Calculated maximum gap near the Fermi level, change in volume per atom and distance to the site's neighbours for point defects in crystals that contain silicon

This page lists the maximum gap near the Fermi level, change in volume per atom and distance to the site's neighbours of 12 point defects in crystals that contain silicon. I calculated all values with PBEsol in the unnamed plane-wave code.

| crystal | crystal structure | defect | max. gap near the Fermi level (eV) | change in volume (%) | mean distance to neighbours (Å) |
|---|---|---|---|---|---|
| SiGe4SnN8 | I-4 | In-doped, cell of 28 atoms | 1.218 | 2.932 | 2.097 |
| SiGe5N8 | Cc | O-doped, cell of 28 atoms | 2.199 | 1.917 | 1.919 |
| Ag2SiTe3 | Cmc2_1 | Hg-doped, cell of 36 atoms | 0.254 | 1.131 | 2.838 |
| SiGeSn2O8 | Imm2 | In-doped, cell of 48 atoms | 1.707 | 0.717 | 2.101 |
| Si5Ge7 | C2 | As-doped, cell of 36 atoms | 0.413 | 0.089 | 2.480 |
| CdSiAs2 | I-42d | Hg-doped, cell of 40 atoms | 0.514 | 0.075 | 2.628 |
| Si7Ge3 | Imm2 | 6.67% As | 0.382 | -0.195 | 2.449 |
| Si3Ge4Sn | P-43m | Ga-doped, cell of 32 atoms | 0.243 | -1.454 | 2.411 |
| Si5SnC6 | P3m1 | Al-doped, cell of 48 atoms | 0.878 | -1.603 | 1.967 |
| CdSiP2 | I-42d | 10% B | 1.150 | -2.177 | 2.008 |
| MgCu2SiS4 | Pmn2_1 | B-doped, cell of 32 atoms | 1.915 | -2.417 | 1.939 |
| Si9Ge | Cm | 5.56% B | 0.276 | -4.696 | 2.049 |

On the whole, maximum gap near the Fermi level falls as distance to the site's neighbours rises in this table, with some exceptions. One case against the trend: for In-doped SiGeSn2O8 the distance to the site's neighbours is 2.101 Å and the maximum gap near the Fermi level is 1.707 eV, for Al-doped Si5SnC6 the distance to the site's neighbours is 1.967 Å and the maximum gap near the Fermi level is 0.878 eV. The larger distance to the site's neighbours here comes with the larger maximum gap near the Fermi level. Maximum gap near the Fermi level ranges from 0.243 eV for Ga-doped Si3Ge4Sn up to 2.199 eV for O-doped SiGe5N8.